## Computed values of formation energy, volume per atom and maximum zone-centre phonon frequency without LO shift for crystals that contain platinum

In the table that follows, 8 crystals that contain platinum are listed together with their formation energy, volume per atom and maximum zone-centre phonon frequency without LO shift, as calculated with SevenNet-0 in SevenNet 0.13.0. No calculation enters the mean atomic mass, which is fixed by the formula of each crystal.

| crystal | structure | formation energy (eV/atom) | volume per atom (Å³) | max. phonon at Γ, no LO shift (cm⁻¹) | mean atomic mass (u) |
|---|---|---|---|---|---|
| CoPtIr2Si4 | Pm | −0.69 | 13.9 | 387.7 | 94 |
| MnFePd5Pt | Pmmm | −0.16 | 14.9 | 193.6 | 105 |
| Fe3Co2Pt | P4/mmm | −0.09 | 12.2 | 270.3 | 80 |
| FePt2Ir | Heusler | 0.09 | 14.6 | 164.1 | 160 |
| Pt8Si7Ge | Cm | −0.65 | 15.7 | 360.3 | 114 |
| Al3NiPt | P3m1 | −0.81 | 15.1 | 313.8 | 67 |
| MnCoNiPt | Pmm2 | −0.07 | 12.2 | 239.2 | 92 |
| Mn2Fe2Co3Pt7 | P4mm | −0.10 | 13.8 | 259.3 | 126 |

The highest formation energy in the table is found for FePt2Ir (0.09 eV/atom), and the lowest formation energy for Al3NiPt (−0.81 eV/atom). In general, a higher maximum zone-centre phonon frequency without LO shift is accompanied by a lower formation energy, although the relation is not strict.

The tendency does not hold for Fe3Co2Pt and MnFePd5Pt. Here Fe3Co2Pt has the higher maximum zone-centre phonon frequency without LO shift (270.3 cm⁻¹, against 193.6 cm⁻¹ for MnFePd5Pt), but its formation energy, −0.09 eV/atom, is higher than the −0.16 eV/atom found for MnFePd5Pt. The mean formation energy is −0.07 eV/atom among the 4 crystals that contain iron and −0.56 eV/atom among the remaining ones.

Not all of the crystals considered here are necessarily accessible in practice. Calculations of this kind do not decide that question, and some of the crystals exist only on paper.